### Calculated change in volume per atom and distance to the site's neighbours for point defects in crystals that contain zirconium

Calculations with SevenNet-l3i5 in SevenNet were carried out for 6 point defects in crystals that contain zirconium, and the resulting change in volume per atom and distance to the site's neighbours are tabulated below.

| crystal | crystal structure | defect | change in volume (%) | mean distance to neighbours (Å) |
|---|---|---|---|---|
| Sr2ZrRuO6 | I4/m | 16.7% F | 2.85 | 2.2436 |
| Sc9ZrIn2 | P4/mmm | Y-doped, cell of 24 atoms | 1.51 | 3.2706 |
| ZrTiO4 | I-4m2 | Pd-doped, cell of 30 atoms | 0.90 | 2.0472 |
| ZrTiN2 | P2/m | 12.5% Hf | −0.23 | 2.2684 |
| Li2ZrWO6 | R3 | V-doped, cell of 40 atoms | −0.86 | 1.9255 |
| ZrAl3 | I4/mmm | 12.5% W | −1.89 | 2.8419 |

No clear relation between the distance to the site's neighbours and the change in volume per atom is seen in this table. A distance to the site's neighbours of 3.2706 Å is calculated for Y-doped Sc9ZrIn2, the largest value in the table. The smallest, 1.9255 Å, belongs to V-doped Li2ZrWO6.